## Table of band gaps for crystals that contain magnesium

We now look at 8 crystals that contain magnesium. Their band gaps, as given below, come from PBEsol calculations carried out in GPAW 26.7.0. We should keep in mind that the mean atomic mass comes from the formula alone, not from the calculations. Band gaps calculated with PBEsol are usually smaller than measured ones.

| crystal | structure | band gap (eV) | mean atomic mass (u) |
|---|---|---|---|
| Mg2ZnSe2S | Cmc2_1 | 2.368 | 50.67 |
| MgIn2GeO6 | R3 | 2.034 | 42.26 |
| Mg3PbSe2S2 | Cmmm | 1.127 | 62.77 |
| Mg6Zn4CdHgO12 | P1 | 1.125 | 38.01 |
| Mg2PI | R3m | 1.007 | 51.62 |
| MgAg5P | P4/mmm | 0.000 | 84.95 |
| La2Mg5Cd3 | C222 | 0.000 | 73.66 |
| MgPdSb | half-Heusler | 0.000 | 84.16 |

Although Mg2ZnSe2S and Mg2PI share nearly the same mean atomic mass, 50.67 u and 51.62 u, they differ clearly in band gap, which is 2.368 eV for Mg2ZnSe2S and 1.007 eV for Mg2PI. Crystals with a higher mean atomic mass mostly have a smaller band gap, although this is a tendency rather than a strict rule. An exception appears with Mg2ZnSe2S and Mg6Zn4CdHgO12. The band gap of Mg2ZnSe2S is larger (2.368 eV, against 1.125 eV for Mg6Zn4CdHgO12), even though Mg2ZnSe2S has the higher mean atomic mass (50.67 u, against 38.01 u).